We calculated the electron affinity and ionisation energy of 8 films that contain germanium. The method was PBEsol+D3. The calculations ran in GPAW 26.7.0. The atomic positions and cells had already been relaxed with PBEsol.

| crystal | crystal structure | film | electron affinity (eV) | ionisation energy (eV) |
|---|---|---|---|---|
| Si2GeSnC2(010) | Cm | 6.9 Å | 4.579 | 4.816 |
| Na2ZnGeO4(010) | C222_1 | 7.7 Å | 2.512 | 4.912 |
| Ge2SiN4(010) | P2_1/m | 7.6 Å | 4.884 | 5.909 |
| SnGeSiC(11-20) | P3m1 | 7.4 Å | 4.338 | 4.607 |
| ZnGeN2(100) | Pna2_1 | 8.2 Å | 4.447 | 5.649 |
| SiGeO4(100) | P-42_1m | 4.3 Å | 5.466 | 8.678 |
| MgGeAs2(010) | Pna2_1 | 4.2 Å | 4.120 | 5.415 |
| Ge3N4(0001) | P6_3/m | 7.7 Å | 5.064 | 5.859 |

As a rule, a higher ionisation energy goes with a larger electron affinity in this table. An exception is Na2ZnGeO4(010). Its ionisation energy of 4.912 eV is higher than the 4.607 eV of SnGeSiC(11-20). Its electron affinity of 2.512 eV is smaller than the 4.338 eV of SnGeSiC(11-20). Si2GeSnC2(010) and Na2ZnGeO4(010) have nearly the same ionisation energy: 4.816 eV and 4.912 eV. Their electron affinities differ clearly: 4.579 eV and 2.512 eV. The highest ionisation energy in the table belongs to SiGeO4(100), at 8.678 eV. The lowest belongs to SnGeSiC(11-20), at 4.607 eV.